## Crystals that contain nitrogen: Young's modulus, Debye temperature and formation energy

The table lists 11 crystals that contain nitrogen. For each crystal it gives the Young's modulus, Debye temperature and formation energy. All values were calculated with PET-OMAD-S in UPET 0.3.1.

```
crystal     structure  Young's modulus (GPa)  elastic Debye temperature (K)  formation energy (eV/atom)
HfNb2Mo3N6      P-6m2                 380.75                            589                     −0.9284
Nb2VCN2          P3m1                 291.20                            586                     −0.9704
YScInN3          P3m1                 248.17                            558                     −1.2398
Y2Sc2GaN5         R3m                 238.66                            588                     −1.5575
Al2Ga3InN6       P3m1                 234.21                            599                     −0.7516
AlGa4In3N8         Pm                 194.81                            495                     −0.4359
GaInN2         Pmc2_1                 186.16                            462                     −0.2860
Al2PN            R-3m                 146.22                            581                     −0.5573
Ga5AsP2N2         R3m                 124.64                            401                     −0.2034
Zn3GaN4         P-43m                 104.87                            381                      0.2470
Sr6BiSbN2       Fm-3m                 102.07                            310                     −0.9848
```

Of all crystals here, Al2Ga3InN6 has the highest Debye temperature. Its value is 599 K. The lowest Debye temperature is that of Sr6BiSbN2, at 310 K. The Young's modulus mostly grows with the Debye temperature. A few crystals may break this pattern.

Compare Al2Ga3InN6 with Nb2VCN2. The Debye temperature is higher for Al2Ga3InN6, at 599 K against 586 K. The Young's modulus of Al2Ga3InN6, 234.21 GPa, is nevertheless lower than that of Nb2VCN2, 291.20 GPa. Another exception follows from Al2PN and AlGa4In3N8. For Al2PN, the Debye temperature is 581 K. For AlGa4In3N8, it is 495 K. So Al2PN has the higher Debye temperature. The Young's modulus of Al2PN, however, is lower: 146.22 GPa against 194.81 GPa. Compare HfNb2Mo3N6 with Al2PN. Their Debye temperatures are close, 589 K and 581 K. Their Young's moduli are not, 380.75 GPa and 146.22 GPa. Some of these crystals exist only on paper. Whether all of them can be made is not shown by such calculations.